Table of static permittivity, band gap, minimum optical phonon frequency and density for crystals that contain cadmium

Listed are 9 crystals that contain cadmium with their static permittivity, band gap, minimum optical phonon frequency and density, as calculated with r2SCAN in the unnamed plane-wave code.

| crystal | static relative permittivity | band gap (eV) | min. optical phonon at Γ (cm⁻¹) | density (g/cm³) |
|---|---|---|---|---|
| CaMg2ZnCd2Se6 (Cm) | 8.26 | 2.0 | 32.34 | 4.2 |
| Zn7CdS8 (P3m1) | 8.66 | 2.2 | 28.93 | 4.2 |
| Ca2CdSe2F2 (P-4m2) | 12.59 | 2.5 | 60.63 | 4.6 |
| CdS (R3m) | 9.00 | 1.6 | 33.87 | 4.7 |
| Ca2CdO3 (P-3m1) | 14.79 | 3.0 | 110.09 | 4.9 |
| CdCO3 (R-3c) | 9.77 | 3.5 | 89.82 | 5.0 |
| Sr2CdSe2F2 (P-4m2) | 10.99 | 2.4 | 61.02 | 5.1 |
| Ba2CdSe2F2 (P-4m2) | 11.39 | 2.4 | 60.75 | 5.5 |
| Ga2CdO4 (spinel) | 11.04 | 2.4 | 133.92 | 6.6 |

A higher static permittivity tends to go with a larger band gap. Ba2CdSe2F2 departs from this: its static permittivity is higher than that of CdCO3 (11.39 against 9.77), yet its band gap is smaller (2.4 eV against 3.5 eV).